## Formation energy, elastic constant C13, mean nearest-neighbour distance and minimum optical phonon frequency for a set of crystals of space group P6_3/mmc

The formation energy, elastic constant C13, mean nearest-neighbour distance and minimum optical phonon frequency of 8 crystals of space group P6_3/mmc were calculated with UPET at the PET-OMAD-S level and are collected in the table.

| crystal | formation energy (eV/atom) | C13 (GPa) | mean nearest-neighbour distance (Å) | min. optical phonon at Γ (cm⁻¹) |
|---|---|---|---|---|
| NbMoN2 | −0.93 | 180.8 | 2.162 | 131.91 |
| AlW2N | −0.11 | 167.8 | 2.314 | 38.13 |
| MgGa2P2 | −0.39 | 36.6 | 2.461 | 54.33 |
| CaGa2P2 | −0.69 | 33.6 | 2.509 | 58.52 |
| AlInTe3 | −0.17 | 30.2 | 2.774 | −79.44 |
| SrGa2P2 | −0.67 | 26.6 | 2.551 | 50.48 |
| LiMgSn | −0.29 | 10.6 | 2.923 | 29.69 |
| Li2CuAs | −0.51 | 9.2 | 2.491 | −76.90 |

- In most cases a crystal with a higher elastic constant C13 has a smaller mean nearest-neighbour distance.
- Not every pair fits. AlInTe3 has an elastic constant C13 of 30.2 GPa and Li2CuAs one of 9.2 GPa, yet the mean nearest-neighbour distance of AlInTe3 (2.774 Å) is larger than that of Li2CuAs (2.491 Å).
- The highest elastic constant C13 belongs to NbMoN2 (180.8 GPa), the lowest elastic constant C13 to Li2CuAs (9.2 GPa).

A negative frequency in this table marks an imaginary phonon mode, and a structure with one is not stable in this form.